Formation energy and volume per atom of crystals that contain phosphorus from calculation

For 18 crystals that contain phosphorus, the formation energy and volume per atom given in the table were obtained from PET-OMAD-S calculations performed with UPET.

| crystal | formation energy (eV/atom) | volume per atom (Å³) |
|---|---|---|
| BBiAsP (R3m) | 0.2905 | 21.25 |
| AlSb2P3 (I-4m2) | 0.1719 | 24.79 |
| InBAsP (Pmm2) | 0.1043 | 18.62 |
| InAuP2 (R3m) | 0.0747 | 22.77 |
| Si3P4 (P6_3/m) | 0.0645 | 21.20 |
| Ga5In2Sb5P2 (Cm) | -0.1278 | 27.29 |
| In4SbAs2P (I-42m) | -0.1573 | 28.92 |
| CsCd4P3 (R-3m) | -0.1872 | 25.28 |
| In3As2P (P3m1) | -0.1938 | 27.28 |
| HfAlTlP2 (P-4m2) | -0.2307 | 24.32 |
| Ga3In2As3P2 (Imm2) | -0.2651 | 23.74 |
| Al2SbP (P3m1) | -0.2668 | 24.45 |
| AlIn2P3 (I-4m2) | -0.3130 | 23.61 |
| AlGa2In2P5 (Cm) | -0.3429 | 22.14 |
| Ga4AsP3 (Amm2) | -0.3740 | 20.73 |
| Ca3Hg3AsP2 (P-6) | -0.6344 | 22.18 |
| Ti3P2Se3 (P-62m) | -0.7682 | 17.42 |
| Ba2PI (R-3m) | -1.4770 | 39.01 |

The formation energy ranges from -1.4770 eV/atom for Ba2PI to 0.2905 eV/atom for BBiAsP. Comparing the formation energy with the volume per atom, we find no clear trend in this table.